SevenNet was used to calculate mean nearest-neighbour distance and in-plane Young's modulus at the SevenNet-l3i5 level for 12 single layers, and the table reports the values obtained.

\begin{tabular}{lrr}
\hline
crystal & mean nearest-neighbour distance (Å) & in-plane Young's modulus (N/m) \\
\hline
MoS2 & 2.42 & 91 \\
TaNbS4 & 2.48 & 73 \\
NbS2 & 2.49 & 72 \\
Ti3SnS8 & 2.46 & 59 \\
ZrHf2Se4S2 & 2.61 & 55 \\
HfSe2 & 2.69 & 53 \\
NbSe2 & 2.62 & 52 \\
GeSb2Te4 & 2.98 & 52 \\
VSe2 & 2.50 & 43 \\
NbTe2 & 2.82 & 31 \\
As & 2.50 & 29 \\
Sb & 2.87 & 21 \\
\hline
\end{tabular}

In general, where the mean nearest-neighbour distance is larger, the in-plane Young's modulus is lower. Compare HfSe2 (mean nearest-neighbour distance 2.69 Å, in-plane Young's modulus 53 N/m) with As (mean nearest-neighbour distance 2.50 Å, in-plane Young's modulus 29 N/m). Here the crystal with the larger mean nearest-neighbour distance has the higher in-plane Young's modulus. Another exception occurs for GeSb2Te4 relative to NbTe2. Mean nearest-neighbour distance: 2.98 Å for GeSb2Te4, 2.82 Å for NbTe2, so the mean nearest-neighbour distance of GeSb2Te4 is larger. In-plane Young's modulus: 52 N/m for GeSb2Te4, 31 N/m for NbTe2, so the in-plane Young's modulus of GeSb2Te4 is higher.